Here we summarize revPBE+D3(BJ) calculations in SIESTA of the minimum direct gap and electron affinity for 6 films that contain aluminium. The structures used here come from an earlier relaxation with PBEsol.

| crystal | crystal structure | film | minimum direct gap (eV) | electron affinity (eV) |
|---|---|---|---|---|
| LiAlO2(001) | P4_12_12 | 4.7 Å | 3.6 | 2.4 |
| AlB2N3(11-20) | P3m1 | 8.2 Å | 2.4 | 2.9 |
| GaAlSb2(11-20) | R3m | 4.3 Å | 1.5 | 3.4 |
| AlGa2AsP2(010) | Cm | 3.9 Å | 2.1 | 3.4 |
| AlGaInN3(100) | P2_1 | 9.8 Å | 1.6 | 3.7 |
| Al3In2As2P3(11-20) | R3m | 6.1 Å | 0.6 | 4.7 |

In general, crystals with a larger minimum direct gap have a smaller electron affinity, although the relation is only approximate. Compare AlGaInN3(100) and GaAlSb2(11-20). The minimum direct gap is larger for AlGaInN3(100) (1.6 eV against 1.5 eV), but the electron affinity of AlGaInN3(100) is larger (3.7 eV against 3.4 eV), contrary to the trend.